I calculated the band gap and net spin moment per atom for 6 crystals that contain sulfur with r2SCAN, using GPAW, and list the results below. Unlike the other columns, the mean atomic mass is fixed by the formula.

```
crystal            mean atomic mass (u)  band gap (eV)  net moment per atom (μB)
Cs2MnS2 (Ibam)                       77            2.0                     1.000
LaCrS3 (R-3c)                        57            0.8                     0.000
AlMo4S8 (F-43m)                      51            0.0                     0.077
Mn2Cu4SiGeS8 (Pm)                    45            0.9                     0.625
Sc3MnS4 (Pm-3m)                      40            0.0                     0.531
K2MnS2 (Ibam)                        39            1.9                     1.000
```

I see a general tendency for band gap and net spin moment per atom to increase together. LaCrS3 and Sc3MnS4 go against this: LaCrS3 has the larger band gap of the two (0.8 eV against 0.0 eV), yet its net spin moment per atom is smaller (0.000 μB against 0.531 μB).